Crystals that contain lead: band gap and volume per atom

This entry collects the band gap and volume per atom of 15 crystals that contain lead. All values come from HSE06 calculations run in VASP.

\begin{tabular}{lrrr}
\hline
crystal & structure & band gap (eV) & volume per atom (Å³) \\
\hline
CaMgPb2P4 & P222\_1 & 1.20 & 28.5 \\
CsPbIBr2 & Pmn2\_1 & 3.57 & 42.7 \\
CdPb4Te5 & C2/m & 0.74 & 33.2 \\
Pb2Bi2O7 & Fd-3m & 3.06 & 14.6 \\
Ge3PbTe4 & R3m & 0.87 & 30.4 \\
SiPbO4 & F-43m & 3.05 & 23.8 \\
Sn2PbTe3 & P-3m1 & 0.52 & 32.9 \\
RuPb2BiO6 & Fm-3m & 0.78 & 14.7 \\
ZnHgPbSe3 & P3m1 & 1.36 & 30.3 \\
CaPbF4 & P4/mmm & 5.83 & 15.6 \\
YPb3 & Cu3Au type & 0.00 & 28.5 \\
BaGe2PbO6 & Fm-3m & 0.88 & 11.6 \\
TlPbBr3 & cubic perovskite & 2.25 & 41.4 \\
HgPbSe2 & P-4m2 & 0.77 & 34.6 \\
PbTe & NiAs type & 0.42 & 35.1 \\
\hline
\end{tabular}

- No crystal here exceeds CaPbF4 in band gap, and none falls below YPb3, whose value of 0.00 eV compares with 5.83 eV for CaPbF4.
- Whatever the volume per atom, the band gap varies without any evident dependence on it in this set.
- Taking only the 4 crystals that contain tellurium, the band gap averages 0.64 eV, whereas the others average 2.07 eV.